The following table gives effective electron mass and minimum direct gap for 11 crystals of three elements. The values were obtained from GLLB-SC calculations performed with GPAW 26.7.0. The crystal structures had been relaxed beforehand with rev-vdW-DF2. The mean atomic mass is not a calculated result but follows directly from the chemical formula.

```
crystal,structure,electron mass (mₑ),minimum direct gap (eV),mean atomic mass (u)
In2BrCl,Amm2,0.28,2.28,86
CaSnCl4,P4/nmm,0.70,5.01,50
PtSn3Se8,C2/m,0.37,1.27,99
SrGeCl4,P4/nmm,0.60,4.88,50
Mo4Te7Se,P3m1,0.78,0.80,113
Ge2As2Te5,P-3m1,0.09,0.63,104
GaBS2,P-6m2,0.56,3.55,36
Ge4Se3S,Pm,0.26,1.64,70
CdSnBr4,C2/m,0.65,4.00,92
GeSnO2,Cmc2_1,0.45,3.33,56
MgGeO2,Pnma,0.67,2.42,32
```

The largest minimum direct gap in the table belongs to CaSnCl4 (5.01 eV). The smallest belongs to Ge2As2Te5 (0.63 eV). The table shows minimum direct gap and mean atomic mass moving in opposite directions: where the minimum direct gap is larger, the mean atomic mass is mostly lower. The tendency does not hold for CdSnBr4 and MgGeO2. Although CdSnBr4 has a larger minimum direct gap (4.00 eV, against 2.42 eV for MgGeO2), its mean atomic mass of 92 u is higher than the 32 u of MgGeO2. For the 3 crystals that contain selenium, the minimum direct gap averages 1.24 eV. The remaining crystals average 3.26 eV.